# Crystals of space group R-3m compared by Fermi velocity and lattice parameter c

Collected here are 6 crystals of space group R-3m together with their Fermi velocity and lattice parameter c, as calculated in the unnamed plane-wave code with r2SCAN+D3(BJ)+SOC. Only the mean atomic mass is not a calculated result. It is obtained from the formula.

| crystal | mean Fermi velocity (×10⁵ m/s) | mean atomic mass (u) | c (Å) |
|---|---|---|---|
| Ta2C | 3.516 | 124.64 | 14.915 |
| Hf2C | 3.847 | 123.00 | 15.632 |
| Zr2C | 3.964 | 64.82 | 16.053 |
| LuZrN2 | 8.435 | 73.55 | 16.102 |
| YZrN2 | 8.467 | 52.04 | 16.430 |
| LaZrN2 | 7.442 | 64.54 | 17.635 |

The mean atomic mass and the lattice parameter c largely run against each other: a higher mean atomic mass usually comes with a smaller lattice parameter c. One exception is LuZrN2, which has a higher mean atomic mass than Zr2C (73.55 u against 64.82 u) but a larger lattice parameter c (16.102 Å against 16.053 Å). The lattice parameter c ranges from 14.915 Å for Ta2C up to 17.635 Å for LaZrN2.